# Calculated mean nearest-neighbour distance, surface energy, band gap and density of states near the Fermi level of films with (11-20) faces that contain tin

The table lists the mean nearest-neighbour distance, surface energy, band gap and density of states near the Fermi level of 13 films with (11-20) faces that contain tin, calculated with r2SCAN in the unnamed plane-wave code.

```
crystal,crystal structure,film,mean nearest-neighbour distance (Å),surface energy (J/m²),band gap (eV),DOS within 0.2 eV of the Fermi level (states/eV per atom)
CuAuPdSn2(11-20),P3m1,8.9 Å,2.647,0.73,0.000,0.44
Si3Ge2SnC2(11-20),P3m1,5.4 Å,2.056,0.88,0.000,0.31
Si3Sn2Pb3(11-20),P3m1,6.6 Å,2.667,0.25,0.000,0.26
Si3SnC2(11-20),P3m1,5.3 Å,1.940,0.90,0.000,0.35
SiSn2Pb(11-20),R3m,6.7 Å,2.718,0.69,0.000,0.52
GeSn3C2(11-20),P3m1,5.7 Å,2.087,0.56,0.000,0.30
AuPtSn2(11-20),P-3m1,8.6 Å,2.701,0.92,0.000,0.59
CuAuSn2(11-20),P312,11.0 Å,2.642,0.74,0.000,0.40
AgSnBi(11-20),R-3m,9.0 Å,2.836,0.53,0.000,0.42
TaSi2SnC2(11-20),P3m1,9.3 Å,2.027,1.57,0.000,0.24
SnGeSiC(11-20),R3m,9.4 Å,2.053,1.26,0.000,0.18
Si3Ge3Sn2C2(11-20),R3m,5.6 Å,2.141,0.67,0.000,0.36
SiSn2C(11-20),R3m,7.7 Å,2.116,0.70,0.000,0.32
```

Crystals with a higher density of states near the Fermi level mostly have a larger mean nearest-neighbour distance. Si3SnC2(11-20) and Si3Sn2Pb3(11-20) go against it. Although the density of states near the Fermi level of Si3SnC2(11-20) (0.35 states/eV per atom) is higher than that of Si3Sn2Pb3(11-20) (0.26 states/eV per atom), its mean nearest-neighbour distance (1.940 Å) is smaller than the 2.667 Å of Si3Sn2Pb3(11-20). Compare AuPtSn2(11-20) with AgSnBi(11-20) as well. The density of states near the Fermi level of AuPtSn2(11-20) is higher (0.59 states/eV per atom versus 0.42 states/eV per atom), while its mean nearest-neighbour distance is smaller (2.701 Å versus 2.836 Å), which is another exception. The mean nearest-neighbour distance ranges from 1.940 Å for Si3SnC2(11-20) to 2.836 Å for AgSnBi(11-20).